### Computed ionisation energy and electron affinity for a set of films with (110) faces

The following table contains calculated ionisation energy and electron affinity for 9 films with (110) faces. All calculations used LDA and were run in PySCF 2.15.1. The crystal structures had previously been relaxed with PBE.

| crystal | crystal structure | film | ionisation energy (eV) | electron affinity (eV) |
|---|---|---|---|---|
| B2SbP(110) | – | 8 Å, P at the surface | 5.201 | 5.1 |
| Lu3Zn2AuSn3(110) | – | 7 Å, Zn at the surface | 4.308 | 4.2 |
| BP(110) | zinc blende | 11.3 Å | 5.735 | 5.5 |
| AlP(110) | zinc blende | 11.7 Å | 6.066 | 4.8 |
| CdTe(110) | zinc blende | 7.0 Å | 5.471 | 4.0 |
| InAs(110) | zinc blende | 10.9 Å | 4.961 | 4.5 |
| BSb(110) | – | 8 Å, Sb at the surface | 5.065 | 4.7 |
| CaSe(110) | rock salt | 6.3 Å | 4.132 | 3.2 |
| AlSb(110) | zinc blende | 17.6 Å | 4.999 | 4.3 |

The electron affinity ranges from 3.2 eV for CaSe(110) to 5.5 eV for BP(110). As a rule, though not in every case, the electron affinity is larger for crystals whose ionisation energy is higher. The trend does not hold for CdTe(110) and InAs(110). The ionisation energy is higher for CdTe(110) (5.471 eV) than for InAs(110) (4.961 eV), but the electron affinity of CdTe(110), 4.0 eV, is smaller than the 4.5 eV of InAs(110). Averaged over the 3 crystals that contain phosphorus, the electron affinity is 5.1 eV. For the other crystals the average is 4.2 eV.